# Crystals that contain germanium and their formation energy and density

Here are 7 crystals that contain germanium, and for each one we've got the formation energy and density, computed with r2SCAN+D3(BJ)-ATM+SOC using the unnamed plane-wave code.

```
crystal             formation energy (eV/atom)  density (g/cm³)
YAuGe (P6_3mc)                           -0.97            9.635
YCdGe (P6_3/mmc)                         -0.54            6.940
CdAg2GeTe4 (I-42m)                       -0.18            5.943
Cu2HgGeS4 (I-42m)                        -0.44            5.599
In2GeTe (I-42d)                          -0.22            5.521
YMgGe (P6_3/mmc)                         -0.62            4.842
LiYGe (P6_3mc)                           -0.84            4.723
```

The range of density runs from 4.723 g/cm³ for LiYGe up to 9.635 g/cm³ for YAuGe. If you try to line up formation energy against density here, no pattern really shows up.